This table summarises the densities of states near the Fermi level of 12 crystals that contain molybdenum. The values are not measured but were calculated with LDA in PySCF. Prior to these calculations, all structures were relaxed with PBEsol. The mean atomic mass given in the table is not a result of the calculations but follows directly from the formula. These calculations leave open whether each crystal can be prepared. Some of the structures considered are known only on paper.

| crystal | DOS within 0.2 eV of the Fermi level (states/eV per atom) | mean atomic mass (u) |
|---|---|---|
| W4Mo (C2/m) | 0.48 | 166.3 |
| WMo (Cmme) | 0.53 | 139.9 |
| MoSiGe (I4mm) | 0.13 | 65.6 |
| MoGe2 (I4/mmm) | 0.25 | 80.4 |
| WMoN2 (P-3m1) | 0.42 | 77.0 |
| WMo2 (CdI2 type) | 0.54 | 125.2 |
| NiMo (CsCl type) | 1.55 | 77.3 |
| Co3Mo3SiGe2 (P-6) | 1.27 | 70.9 |
| TaNbMo2 (Heusler) | 0.58 | 116.4 |
| TaMoN (P4/nmm) | 0.23 | 97.0 |
| Sc2MoN2O2 (P-6m2) | 0.43 | 35.1 |
| TiVMoN3 (P3m1) | 0.51 | 39.5 |

NiMo stands at the upper end of the range, with a density of states near the Fermi level of 1.55 states/eV per atom, and MoSiGe at the lower end, with 0.13 states/eV per atom. The density of states near the Fermi level and the mean atomic mass show no discernible correlation here.